**Formation energies of crystals of two elements**

Below are formation energies for 15 crystals of two elements. These are calculated values, obtained with PBE+D3(BJ) in the unnamed code. Mean atomic mass comes from the chemical formula, not from the calculations.

<table>
<tr><th>crystal</th><th>structure</th><th>formation energy (eV/atom)</th><th>mean atomic mass (u)</th></tr>
<tr><td>CsH</td><td>rock salt</td><td>−0.224</td><td>67.0</td></tr>
<tr><td>PbSe</td><td>zinc blende</td><td>−0.286</td><td>143.1</td></tr>
<tr><td>TiCo</td><td>CsCl type</td><td>−0.418</td><td>53.4</td></tr>
<tr><td>NiAl</td><td>CsCl type</td><td>−0.692</td><td>42.8</td></tr>
<tr><td>IrAl</td><td>CsCl type</td><td>−0.965</td><td>109.6</td></tr>
<tr><td>CoGe</td><td>C2/m</td><td>−0.272</td><td>65.8</td></tr>
<tr><td>RuAl</td><td>CsCl type</td><td>−0.672</td><td>64.0</td></tr>
<tr><td>PbSe</td><td>Cmcm</td><td>−0.518</td><td>143.1</td></tr>
<tr><td>CuZn</td><td>CsCl type</td><td>−0.098</td><td>64.5</td></tr>
<tr><td>AlH3</td><td>R-3c</td><td>−0.027</td><td>7.5</td></tr>
<tr><td>Sr2Sb</td><td>I4/mmm</td><td>−0.893</td><td>99.0</td></tr>
<tr><td>Rh2Ge</td><td>Pnma</td><td>−0.507</td><td>92.8</td></tr>
<tr><td>RhAl</td><td>CsCl type</td><td>−1.117</td><td>64.9</td></tr>
<tr><td>SbO2</td><td>C2/c</td><td>−1.395</td><td>51.3</td></tr>
<tr><td>LiF</td><td>zinc blende</td><td>−2.994</td><td>13.0</td></tr>
</table>

The highest formation energy is found for AlH3, with −0.027 eV/atom. The lowest is found for LiF, with −2.994 eV/atom. For these crystals, the mean atomic mass and the formation energy appear unrelated.